**Net spin moment per atom and volume per atom for a set of crystals of space group P6/mmm that contain carbon**

We consider here 15 crystals of space group P6/mmm that contain carbon, whose net spin moment per atom and volume per atom were computed with PBE in VASP 6.6.1 and are listed in the table that follows.

| crystal | net moment per atom (μB) | volume per atom (Å³) |
|---|---|---|
| YNi4C | 0.00 | 12.2 |
| LaCo3PtC | 0.00 | 13.5 |
| NaNi3C | 0.00 | 11.4 |
| CaNi4C | 0.00 | 12.3 |
| Lu5Co4Ni15C6 | 0.00 | 11.7 |
| Lu3Ni11C4 | 0.00 | 11.4 |
| Li2In3Co9C4 | 0.06 | 12.6 |
| Hf7Fe3B2C6 | 0.08 | 11.4 |
| Hf6TaCo3C8 | 0.16 | 10.9 |
| YCr3FeC | 0.39 | 13.0 |
| PrCu3C2 | 0.40 | 12.1 |
| YZr2Co13C2 | 0.60 | 12.1 |
| Y3Co13C2 | 0.70 | 12.6 |
| Y3Fe3Co10C2 | 0.84 | 12.8 |
| Lu5Fe19C6 | 0.91 | 11.8 |

Knowing the net spin moment per atom of a crystal in this set would tell one little about its volume per atom.